Crystals that contain phosphorus compared by density, effective hole mass and refractive index

The table below lists the density, effective hole mass and refractive index of 8 crystals that contain phosphorus, all calculated with r2SCAN+D3(BJ) in the unnamed code.

```
crystal	structure	density (g/cm³)	hole mass (mₑ)	long-wavelength refractive index
Zn2Ge2AsP3	C2	4.560	0.2	3.32
ZnGeP2	I-42d	4.236	0.2	3.24
Ga2InP3	I-4m2	4.428	0.2	3.08
MgGeAsP	I2_12_12_1	3.670	0.3	3.01
GaBP2	Cm	3.863	0.3	3.12
GaPSe2S2	C2	3.733	0.7	2.44
CuAg2PS4	I-4	4.660	0.9	2.72
MgP2O6	C2/m	3.071	2.0	1.65
```

Compare the effective hole mass with the refractive index: where the first is larger, the second is usually lower. Compare GaBP2 with Ga2InP3. Although GaBP2 has the larger effective hole mass of the two (0.3 mₑ against 0.2 mₑ), its refractive index of 3.12 is higher than the 3.08 of Ga2InP3. The refractive index is highest for Zn2Ge2AsP3, at 3.32, and lowest for MgP2O6, at 1.65. Among the crystals that contain germanium, 3 in number, the refractive index averages 3.19. The other crystals average 2.60.